# Calculated mean nearest-neighbour distance, surface energy and work function for films with (10-10) faces

Below are 11 films with (10-10) faces, each with its mean nearest-neighbour distance, surface energy and work function as calculated with PBEsol in the unnamed plane-wave code.

```
crystal	crystal structure	film	mean nearest-neighbour distance (Å)	surface energy (J/m²)	work function (eV)
In5Sn(10-10)	R32	4.9 Å	3.0451	0.47	4.16
CuAu5Sn6(10-10)	P-3m1	3.7 Å	2.6861	0.64	4.40
Pd3PtTe4(10-10)	P-3m1	3.6 Å	2.6932	0.45	4.66
RhTe2(10-10)	CdI2 type	10.2 Å	2.5723	0.83	4.75
V2N3(10-10)	P-3m1	9.6 Å	1.6976	2.36	3.60
Co(10-10)	hcp	6.4 Å	2.3996	2.71	4.85
MgCo2(10-10)	P6_3/mmc	4.1 Å	2.4109	1.85	3.85
ZnGaAu(10-10)	P-62m	12.5 Å	2.6331	0.97	4.67
Ta2N(10-10)	P-31m	13.7 Å	2.1060	3.18	4.13
NiPd(10-10)	R-3m	3.8 Å	2.4511	2.08	4.99
Sn3Te2S(10-10)	P-3m1	11.2 Å	2.8852	0.40	4.35
```

The mean nearest-neighbour distance ranges from 1.6976 Å for V2N3(10-10) up to 3.0451 Å for In5Sn(10-10). Crystals with a higher surface energy mostly have a smaller mean nearest-neighbour distance. Compare In5Sn(10-10) and Pd3PtTe4(10-10). The surface energy of In5Sn(10-10) is higher, 0.47 J/m² against 0.45 J/m², but its mean nearest-neighbour distance is larger: 3.0451 Å against 2.6932 Å.